# Young's modulus and mean nearest-neighbour distance of crystals that contain zinc: calculated values

Calculations with PET-OMat-S in UPET gave the Young's modulus and mean nearest-neighbour distance shown below for 14 crystals that contain zinc.

```
crystal	structure	Young's modulus (GPa)	mean nearest-neighbour distance (Å)
Li3ZnAg4	Im-3m	42.78	2.74
ZnCd5Te4Se2	P3m1	39.25	2.74
Zn2CdHgTe4	P-42m	44.40	2.74
CaZn4Pd	Cmmm	88.38	2.71
Zn2Hg4Te3Se3	Pm	40.33	2.66
ZnCd6HgSe8	P1	43.29	2.63
Zn7Cu3	C2	115.99	2.61
MgZnCd2Se4	Pm	46.24	2.57
MgZnSe2	Pmc2_1	53.15	2.51
Li2ZnSi3	P3m1	104.40	2.51
Ca2ZnP2	I4/mmm	42.05	2.48
ZnCo6P4	P-6m2	218.42	2.27
Mg3Zn2O5	R-3m	207.01	2.13
ZnNiC2O6	R-3	155.38	1.46
```

Sorting by mean nearest-neighbour distance shows a tendency: a larger mean nearest-neighbour distance is usually paired with a lower Young's modulus. The tendency does not hold for CaZn4Pd and Ca2ZnP2. Although CaZn4Pd has the larger mean nearest-neighbour distance, 2.71 Å against 2.48 Å, its Young's modulus of 88.38 GPa is higher than the 42.05 GPa of Ca2ZnP2. Likewise, Zn2CdHgTe4 and Zn2Hg4Te3Se3 do not follow the tendency: although the mean nearest-neighbour distance of Zn2CdHgTe4 (2.74 Å) is larger than that of Zn2Hg4Te3Se3 (2.66 Å), the Young's modulus of Zn2CdHgTe4 (44.40 GPa) is higher than that of Zn2Hg4Te3Se3 (40.33 GPa). Zn2Hg4Te3Se3 and Zn7Cu3 have nearly the same mean nearest-neighbour distance (2.66 Å and 2.61 Å) but clearly different Young's moduli (40.33 GPa and 115.99 GPa).

Whether all listed crystals can be made is not established by these calculations. Some are known only on paper.